For 10 crystals of space group Immm that contain oxygen we compute the density and maximum atomic spin moment with PBE, using VASP 6.6.1, and collect the results in the table below.

```
crystal    density (g/cm³)  max. spin moment of an atom (μB)
Nb3CrO8               5.52                             2.665
V3SnO8                5.19                             1.191
Zn4CoO5               6.59                             2.573
Ta3CrO8               8.64                             2.693
V3CrO8                4.63                             2.487
Ti2TaVO8              5.76                             1.600
CrWO4                 7.73                             2.668
Mg2CuO3               4.60                             0.577
Ca2Ni3O5              4.95                             1.222
ZrTi2RuO8             5.08                             1.360
```

A larger maximum atomic spin moment tends to go with a higher density in this table. Compare V3CrO8 with V3SnO8. The maximum atomic spin moment of V3CrO8 is larger (2.487 μB against 1.191 μB), while its density is lower (4.63 g/cm³ against 5.19 g/cm³).

For the maximum atomic spin moment, Ta3CrO8 marks the upper end of the table at 2.693 μB, and Mg2CuO3 marks the lower end at 0.577 μB. The mean maximum atomic spin moment is 2.628 μB among the 4 crystals that contain chromium and 1.421 μB among the others.